Data on crystals of space group P-4m2: shear modulus, density of states near the Fermi level, elastic constant C11 and heat capacity at 300 K

This table collects the calculated shear modulus, density of states near the Fermi level, elastic constant C11 and heat capacity at 300 K of 9 crystals of space group P-4m2. All values come from PBEsol calculations carried out in VASP 6.6.1.

| crystal | shear modulus (GPa) | DOS within 0.2 eV of the Fermi level (states/eV per atom) | C11 (GPa) | isobaric heat capacity at 300 K (J/(K·mol of atoms)) |
|---|---|---|---|---|
| NbSiC2 | 45.65 | 0.63 | 345 | 18 |
| TiAlN2 | 83.44 | 0.56 | 343 | 18 |
| Al2SbAs | 33.23 | 0.37 | 113 | 23 |
| GeSnPb2 | 16.01 | 0.20 | 62 | 24 |
| Al2PN | 59.36 | 0.10 | 197 | 19 |
| InB3P4 | 82.23 | 0.10 | 234 | 18 |
| SiGe2C | 75.64 | 0.07 | 205 | 20 |
| Si7C | 65.88 | 0.06 | 191 | 19 |
| InBAs2 | 43.63 | 0.05 | 141 | 22 |

On the whole, a higher elastic constant C11 goes with a lower heat capacity at 300 K. One departure from the tendency involves SiGe2C and Si7C. Although SiGe2C has the higher elastic constant C11 of the two, at 205 GPa against 191 GPa, its heat capacity at 300 K of 20 J/(K·mol of atoms) is higher than the 19 J/(K·mol of atoms) of Si7C.